This table holds calculated Young's modulus, density, lattice parameter b and lattice parameter c for 11 crystals of space group C222 that contain oxygen, obtained with SevenNet-l3i5 in SevenNet 0.13.0.

```
crystal,Young's modulus (GPa),density (g/cm³),b (Å),c (Å)
Hf2SiGeO8,169,6.729,9.986,5.3849
ZrHfGe2O8,143,5.859,10.248,5.4816
Ti3NbO8,98,4.132,9.699,5.4978
Ti3WO8,95,5.090,9.854,5.4986
ZrHfRu2O8,101,6.178,10.418,5.5625
ZrTi2NbO8,89,4.321,10.069,5.5810
Hf3NbO8,94,7.418,10.502,5.6812
ZrHfNb2O8,76,5.715,10.453,5.6926
Zr3HfO8,109,5.465,10.771,5.7213
Zr2GeO6,40,2.808,10.277,6.5984
Hf2TiO6,42,3.961,10.390,6.6127
```

Crystals with a higher Young's modulus mostly had a smaller lattice parameter c. Zr3HfO8 and Ti3WO8 went against this. Zr3HfO8 had the higher Young's modulus, 109 GPa against 95 GPa, but its lattice parameter c, 5.7213 Å, was larger than the 5.4986 Å of Ti3WO8. Of all entries, the Young's modulus was highest for Hf2SiGeO8 (169 GPa) and lowest for Zr2GeO6 (40 GPa).